The following table contains calculated band gap and effective electron mass for 8 crystals that contain oxygen. All calculations used PBEsol and were run in GPAW. The structures employed here were taken from earlier relaxations performed with PBE.

```
crystal      structure  band gap (eV)  electron mass (mₑ)
Sc2CdO4         spinel           2.65                 0.3
GeO2            C222_1           3.25                 0.5
CsAg3O2          P-3m1           1.35                 1.4
TaAlO4            Cmmm           1.60                 0.8
SnSiO4             I-4           3.15                 0.6
PbSb2O6           R-3m           2.09                 2.5
CrInO3             R3c           0.71                 0.4
HfSiGe2N4O2         P1           2.75                 0.4
```

The values of band gap span the interval between 0.71 eV, for CrInO3, and 3.25 eV, for GeO2. No clear relation between the effective electron mass and the band gap is apparent in this table.